Point defects in crystals that contain fluorine: calculated outward shift of the neighbours, maximum shift of a host atom, maximum gap near the Fermi level and defect formation energy

Using SIESTA with PBE, we computed the outward shift of the neighbours, maximum shift of a host atom, maximum gap near the Fermi level and defect formation energy of 8 point defects in crystals that contain fluorine, and the table reports the results.

```
crystal  crystal structure                                                                 defect  mean outward shift of neighbours (Å)  max. shift of a host atom (Å)  max. gap near the Fermi level (eV)  defect formation energy (eV)
LiHF2                 R-3m    H vacancy, −2% biaxial strain in the (0001) plane, cell of 31 atoms                                  −0.1                           0.12                                6.93                         3.963
PbIF                     –                                     I vacancy, sheet, cell of 23 atoms                                   0.0                           0.09                                2.26                         2.892
Mg3ZnF8               Pmmm                      Zn-on-Mg antisite (site 2 of 3), cell of 36 atoms                                   0.0                           0.03                                5.41                         3.503
LiNbF6                 R-3                                           Li vacancy, cell of 31 atoms                                   0.0                           0.07                                5.14                         7.786
Cs3RbF4              Pm-3m                    F vacancy (next to 4 Cs and 2 Rb), cell of 31 atoms                                   0.1                           0.15                                4.34                         6.603
CdF2                     –                                     F vacancy, sheet, cell of 35 atoms                                   0.1                           0.20                                3.44                         4.708
MgF2              P4_2/mnm  Mg vacancy, +1.5% biaxial strain in the (001) plane, cell of 23 atoms                                   0.1                           0.17                                6.90                        12.800
CaPbF4                R-3m   Pb vacancy, −1% biaxial strain in the (0001) plane, cell of 23 atoms                                   0.2                           0.31                                3.80                         5.913
```

Among these crystals, the Pb vacancy in CaPbF4 has the largest maximum shift of a host atom, 0.31 Å, and the Zn-on-Mg antisite in Mg3ZnF8 the smallest, 0.03 Å. Crystals with a larger maximum shift of a host atom tend to have a larger outward shift of the neighbours as well, although the trend is not strict. The H vacancy in LiHF2 runs against this trend. Its maximum shift of a host atom is larger than that of the Zn-on-Mg antisite in Mg3ZnF8 (0.12 Å against 0.03 Å), yet its outward shift of the neighbours is smaller (−0.1 Å against 0.0 Å). All defects considered here are neutral. Their energies refer to atoms exchanged with the pure elements.